Table of density of states at the Fermi level and formation energy for crystals that contain copper

I ran PBEsol calculations in Quantum ESPRESSO for 6 crystals that contain copper, and the table collects the resulting density of states at the Fermi level and formation energy. The average atomic mass is just a consequence of the composition, so it is not an output of the calculations.

```
crystal     structure  mean atomic mass (u)  DOS at the Fermi level (states/eV per atom)  formation energy (eV/atom)
Ba2CuS3           P-6                  72.4                                        1.594                       -1.11
Ba2CuSe3          P-6                  95.9                                        1.475                       -1.00
Ba2CuTe3          P-6                 120.2                                        1.349                       -0.74
AlNiCu           P3m1                  49.7                                        0.498                       -0.14
NiCuAg4Sn2      P-4m2                  98.9                                        0.371                       -0.02
Cu5As             R32                  65.4                                        0.342                        0.04
```

Ba2CuS3 has the highest density of states at the Fermi level, at 1.594 states/eV per atom, while Cu5As has the lowest, at 0.342 states/eV per atom. The sequence by formation energy is the sequence by density of states at the Fermi level turned around, entry for entry. The mean density of states at the Fermi level is 1.473 states/eV per atom for the 3 crystals that contain barium and 0.404 states/eV per atom for all the others. The series Ba2CuS3 1.594 states/eV per atom, Ba2CuSe3 1.475 states/eV per atom, Ba2CuTe3 1.349 states/eV per atom changes one element down a group, and the density of states at the Fermi level decreases each time.